# Computed volume per atom and elastic constant C44 of selected crystals that contain magnesium

This table reports calculated volume per atom and elastic constant C44 for 15 crystals that contain magnesium. The calculations used PET-OMat-S in UPET.

| crystal | structure | volume per atom (Å³) | C44 (GPa) |
|---|---|---|---|
| Mg3Cu3SeS5 | P3m1 | 20.93 | 7.62 |
| MgCd4Te4Se | R3m | 34.65 | 10.92 |
| Mg2Cd4Te3S3 | P3m1 | 30.02 | 11.82 |
| Mg3Zn2CdTe6 | P3m1 | 33.18 | 12.50 |
| MgSnTeC | R3m | 23.47 | 14.73 |
| Mg2Zn2TeS3 | P3m1 | 23.97 | 17.88 |
| CaMgSc4Se8 | F-43m | 26.60 | 25.79 |
| LiMg | CsCl type | 20.05 | 26.58 |
| MgGeSeS | R3m | 20.78 | 28.17 |
| Mg2AlCuS4 | I-42m | 20.81 | 33.00 |
| MgCu4O5 | I-4m2 | 11.70 | 38.38 |
| MgO | P4_2/mnm | 12.78 | 48.47 |
| Mg3ZnN | Pm-3m | 15.73 | 57.28 |
| MgGaNi2 | Heusler | 12.91 | 82.00 |
| MgO | rock salt | 9.64 | 140.00 |

MgO (rock salt) has the highest elastic constant C44 in the table (140.00 GPa), and Mg3Cu3SeS5 the lowest elastic constant C44 (7.62 GPa). Crystals with a larger volume per atom tend to have a lower elastic constant C44. Mg3Zn2CdTe6 and Mg3Cu3SeS5 run counter to this trend. The volume per atom is 33.18 Å³ for Mg3Zn2CdTe6 and 20.93 Å³ for Mg3Cu3SeS5, whereas the elastic constant C44 is 12.50 GPa and 7.62 GPa, so that the elastic constant C44 of Mg3Zn2CdTe6 is higher despite its larger volume per atom.